**Computed values for point defects in crystals that contain silicon: maximum atomic spin moment and gap between filled and empty levels**

Calculated with HSE03 in VASP 6.6.1, the maximum atomic spin moment and gap between filled and empty levels of 10 point defects in crystals that contain silicon are set out below. Each structure had first been relaxed with PBE.

| crystal | crystal structure | defect | max. spin moment of an atom (μB) | gap between filled and empty levels (eV) |
|---|---|---|---|---|
| ZnSiN2 | R3m | C-doped, cell of 28 atoms | 0.250 | 0.0 |
| TiSiO4 | Cmmm | Ti vacancy, cell of 23 atoms | 0.646 | 0.0 |
| Si2GeN4 | P2_1/m | Si vacancy (site 1 of 2), cell of 27 atoms | 0.796 | 0.0 |
| Si2GeO6 | C2 | 25% Al | 0.238 | 0.0 |
| SiGeO4 | Cc | 25% Al | 0.294 | 0.3 |
| Si3N4 | I-43d | Si vacancy, cell of 27 atoms | 0.522 | 1.2 |
| Si3Ge3N8 | R3 | Si vacancy, cell of 27 atoms | 0.566 | 1.2 |
| TiSi2O6 | C2 | 16.7% P | 0.372 | 1.7 |
| BaSi6N8 | Imm2 | C-doped, cell of 30 atoms | 0.356 | 1.7 |
| SiO2 | rutile | 25% N | 0.605 | 2.0 |

Judged from this table, maximum atomic spin moment and gap between filled and empty levels are not related in any obvious manner. The largest maximum atomic spin moment in the table belongs to the Si vacancy in Si2GeN4, at 0.796 μB, and the smallest to Si2GeO6 with 25% Al, at 0.238 μB.